Band gaps of crystals that contain yttrium

The table lists the band gaps of 10 crystals that contain yttrium, calculated with PBEsol in Quantum ESPRESSO. No calculation lies behind the mean atomic mass. The formula fixes it.

| crystal | mean atomic mass (u) | band gap (eV) |
|---|---|---|
| YPd2Pb (Heusler) | 127.2 | 0.0 |
| YGaPb (P-62m) | 121.9 | 0.0 |
| Y2AlSi2Pb (C2/m) | 78.0 | 0.0 |
| YHf2B6 (R-3m) | 56.7 | 0.0 |
| YIn2BN4 (I4/mmm) | 48.2 | 0.6 |
| Y3AlInN5 (R3m) | 47.9 | 0.9 |
| YScN2 (P4/mmm) | 40.5 | 0.0 |
| Y3Al3Ga2N8 (Pm) | 37.4 | 1.3 |
| Y2VGaO7 (Cm) | 37.3 | 3.0 |
| YSc2AlN4 (I4/mmm) | 32.7 | 0.3 |

Compare Y3Al3Ga2N8 and Y2VGaO7: mean atomic mass 37.4 u and 37.3 u, band gap 1.3 eV and 3.0 eV. Similar in one, clearly apart in the other. As a rule, a higher mean atomic mass goes with a smaller band gap, though not in every case.

The tendency fails for YIn2BN4 and YScN2. Although YIn2BN4 has the higher mean atomic mass (48.2 u against 40.5 u), its band gap is larger (0.6 eV against 0.0 eV). For the 3 crystals that contain gallium, the mean band gap is 1.4 eV, against 0.3 eV for the others. Some of these crystals exist only on paper. Calculations of this kind cannot tell which ones can be made.